In this experiment the distance to the site's neighbours and change in volume per atom of 11 silicon-doped crystals were computed with rigid-ion Morse, and LAMMPS was used for all runs. The table collects the results.

| crystal | crystal structure | defect | mean distance to neighbours (Å) | change in volume (%) |
|---|---|---|---|---|
| Li2GeO3 | Cmc2_1 | Si-doped, cell of 36 atoms | 1.6140 | −1.458 |
| ZrGeO4 | I4_1/a | Si-doped, cell of 24 atoms | 1.6493 | −1.282 |
| ZnGeO3 | Pnma | Si-doped, cell of 40 atoms | 1.8426 | −0.946 |
| Zn2GeSnO6 | R3 | Si-doped, cell of 40 atoms | 1.8637 | −0.814 |
| GeSnO4 | Pmn2_1 | Si-doped, cell of 24 atoms | 1.8708 | −4.155 |
| TiO2 | P4_2/mnm | Si-doped, cell of 24 atoms | 1.8726 | −2.561 |
| SrTiO3 | cubic perovskite | Si-doped, cell of 40 atoms | 1.8740 | −1.714 |
| ZrTiO4 | I-4m2 | Si-doped, cell of 30 atoms | 1.8877 | −1.921 |
| Ba2SnO4 | I4/mmm | Si-doped, cell of 35 atoms | 1.8930 | −3.044 |
| SnO2 | P4_2/mnm | Si-doped, cell of 24 atoms | 1.8940 | −3.856 |
| Ca2SnO4 | Pbam | Si-doped, cell of 28 atoms | 1.9090 | −2.918 |

As a rule, where the change in volume per atom is larger, the distance to the site's neighbours is smaller. Compare Si-doped Zn2GeSnO6 with Si-doped Li2GeO3: although Si-doped Zn2GeSnO6 has the larger change in volume per atom, −0.814 % as opposed to −1.458 %, its distance to the site's neighbours (1.8637 Å) is larger than that of Si-doped Li2GeO3 (1.6140 Å). Another case of this kind involves Si-doped ZrTiO4 and Si-doped GeSnO4. Although Si-doped ZrTiO4 has the larger change in volume per atom of the two, −1.921 % compared with −4.155 %, its distance to the site's neighbours of 1.8877 Å is larger than the value of 1.8708 Å found for Si-doped GeSnO4.